Table of elastic constant C11 and basal-plane product of resistivity and mean free path for crystals of space group P4/mmm

Included here are 10 crystals of space group P4/mmm, each with its elastic constant C11 and basal-plane product of resistivity and mean free path. The calculations were carried out in VASP at the PBEsol level.

```
crystal   C11 (GPa)  basal-plane product of resistivity and mean free path (×10⁻¹⁶ Ω m²)
NiIr         510.20                                                                  4.7
InNi2Au      249.53                                                                 25.7
MnPt         266.54                                                                 12.2
Ta2NbMo3     416.01                                                                  6.6
TaW2Mo3      509.53                                                                  7.9
Y2Sc2O       107.81                                                                 13.3
Cu2AgRh      303.73                                                                  8.3
TaAlIr2      491.72                                                                  8.7
NbAl3Ni2     271.59                                                                 12.2
NbZn         254.30                                                                  7.6
```

Sorting the table by basal-plane product of resistivity and mean free path shows that the elastic constant C11 is mostly lower where the basal-plane product of resistivity and mean free path is larger, though not in every case. The trend does not hold for TaAlIr2 and NbZn. Although TaAlIr2 has the larger basal-plane product of resistivity and mean free path of the two (8.7 ×10⁻¹⁶ Ω m² versus 7.6 ×10⁻¹⁶ Ω m²), its elastic constant C11 of 491.72 GPa is higher than that of NbZn (254.30 GPa). Averaged over the 3 entries that contain tantalum, the elastic constant C11 is 472.42 GPa, compared with 280.53 GPa for the rest. Across the set, elastic constant C11 ranges from 107.81 GPa for Y2Sc2O to 510.20 GPa for NiIr.